Listed below are the electronic permittivity, formation energy and longitudinal speed of sound of 18 crystals of space group P4/mmm, as calculated in VASP 6.6.1 with PBE.

```
crystal    electronic relative permittivity  formation energy (eV/atom)  longitudinal speed of sound (km/s)
KTlI2                                   4.6                       -1.12                                2.09
Cs2HgPbF6                               3.1                       -2.26                                3.29
NaAgCl2                                 3.7                       -1.14                                3.58
LiAgCl2                                 3.9                       -1.11                                3.71
Ca6BiPCl6                               4.6                       -1.91                                4.77
NaLiCl2                                 2.7                       -1.80                                4.90
Ca6AsPCl6                               4.4                       -2.03                                5.49
BaSn2PbO6                               5.5                       -1.76                                5.64
Ba2TaInO6                               4.9                       -2.61                                5.68
TaAlPb2O6                               6.6                       -2.21                                5.72
Li6BrClO2                               3.4                       -1.79                                6.26
KLaSn2O6                                4.7                       -2.11                                6.40
Ca2ZrPbO6                               4.9                       -2.31                                6.45
RbNaTa2O6                               5.5                       -2.61                                6.75
Ca2ZrHfO6                               4.5                       -3.21                                7.27
MgZnO2                                  4.3                       -2.02                                7.37
Ca2TaAlO6                               4.5                       -3.00                                7.64
LiLaTi2O6                               6.3                       -3.03                                7.84
```

Of the crystals in the table, LiLaTi2O6 has the highest longitudinal speed of sound (7.84 km/s) and KTlI2 the lowest (2.09 km/s). Crystals with a higher formation energy tend to have a lower longitudinal speed of sound, although the relation is not strict. Compared with Cs2HgPbF6, Li6BrClO2 has the higher formation energy (-1.79 eV/atom against -2.26 eV/atom) and nevertheless the higher longitudinal speed of sound (6.26 km/s against 3.29 km/s), contrary to the tendency. Among the 11 crystals that contain oxygen, the longitudinal speed of sound averages 6.64 km/s, whereas the remaining crystals average 3.98 km/s.